The table below lists the bulk modulus and Debye temperature of 12 crystals that contain tin, as they were calculated with GFN1-xTB in tblite.

```
crystal           bulk modulus (GPa)  elastic Debye temperature (K)
Si2GeSn (Fmm2)                    72                          267.8
Si5Sn3 (Pm)                       74                          302.1
SiGe4Sn2Pb (Pm)                   61                          215.5
Si5Sn (Cmc2_1)                    72                          363.9
Si3Ge4Sn3 (Cm)                    68                          275.1
Si4GeSn (P3m1)                    72                          346.7
Si7SnC8 (P3m1)                   201                          852.2
Si4Ge3Sn (P-43m)                  77                          341.7
SiGe2Sn3 (Imm2)                   65                          217.8
Si5Sn3 (Pmm2)                     75                          293.6
SiSn (P-6m2)                      69                          251.6
Si3Sn (C2/m)                      84                          370.6
```

Crystals with a higher bulk modulus tended to have a higher Debye temperature as well. This did not hold for Si5Sn3 (Pmm2) and Si5Sn. The bulk modulus of Si5Sn3 (Pmm2) was higher (75 GPa against 72 GPa), while its Debye temperature was lower (293.6 K against 363.9 K). The highest Debye temperature in the table was that of Si7SnC8, 852.2 K, and the lowest was that of SiGe4Sn2Pb, 215.5 K.